The table lists the volume per atom, density of states near the Fermi level and density of 10 crystals of space group P-3m1 that contain germanium, calculated with r2SCAN in VASP.

| crystal | volume per atom (Å³) | DOS within 0.2 eV of the Fermi level (states/eV per atom) | density (g/cm³) |
|---|---|---|---|
| SrAl2Ge2 | 23.10 | 0.062 | 4.12 |
| SrSi2Ge2 | 22.92 | 0.219 | 4.19 |
| TiGe | 20.36 | 0.828 | 4.91 |
| LaAl2Ge2 | 22.42 | 0.347 | 5.01 |
| GeSn2 | 31.04 | 0.060 | 5.53 |
| GePb | 31.87 | 0.127 | 7.29 |
| GePbC | 20.41 | 0.148 | 7.92 |
| NiRh2Ge3 | 13.73 | 0.487 | 9.72 |
| Ta2NbGe3 | 17.93 | 0.610 | 10.38 |
| PtGe | 20.24 | 0.363 | 10.98 |

The largest volume per atom in the table belongs to GePb, at 31.87 Å³. The smallest volume per atom belongs to NiRh2Ge3, at 13.73 Å³. Where the volume per atom is larger, the density of states near the Fermi level is usually lower.

TiGe and NiRh2Ge3 run against this tendency: TiGe has the larger volume per atom (20.36 Å³ against 13.73 Å³), yet its density of states near the Fermi level is higher (0.828 states/eV per atom against 0.487 states/eV per atom). TiGe and GePbC match closely in volume per atom (20.36 Å³, 20.41 Å³) but not in density of states near the Fermi level (0.828 states/eV per atom, 0.148 states/eV per atom).